**Crystals that contain calcium: effective hole mass, band gap and volume per atom**

This table lists the effective hole mass, band gap and volume per atom of 11 crystals that contain calcium, calculated with WC in SIESTA 5.4.2. Mean atomic masses are included for reference. They follow from the formula of each crystal.

```
crystal    structure  mean atomic mass (u)  hole mass (mₑ)  band gap (eV)  volume per atom (Å³)
Ca6Sb2AsN      Fm-3m                    57             0.2          0.584                  26.5
Ca6SbAsN2      Fm-3m                    47             0.2          0.512                  21.6
CaMg2BiP        P3m1                    66             0.2          0.604                  25.5
Sr2CaSe3       P-3m1                    75             0.4          2.205                  28.3
CaMgNF         I-4m2                    24             0.9          0.698                  13.4
BaCaTi2O6       Amm2                    37             1.3          1.990                  12.4
Rb2CaH4       I4/mmm                    31             1.4          3.166                  20.6
CaF2        fluorite                    26             1.9          7.287                  13.4
CaCO3           R-3c                    20             2.4          4.976                  12.2
SrCaPt3O8        R3m                    65             2.5          0.680                  13.7
Ca2Cl3F       Pmn2_1                    34             2.7          4.742                  20.2
```

In general, a larger volume per atom is accompanied by a higher mean atomic mass, with some exceptions. One case that departs from this is Ca6SbAsN2, whose volume per atom of 21.6 Å³ exceeds the 13.7 Å³ of SrCaPt3O8, while its mean atomic mass of 47 u is lower than the 65 u of SrCaPt3O8. Averaged over the 3 crystals that contain oxygen, the volume per atom is 12.8 Å³, while the remaining crystals average 21.2 Å³. Band gaps calculated with WC are usually smaller than measured ones.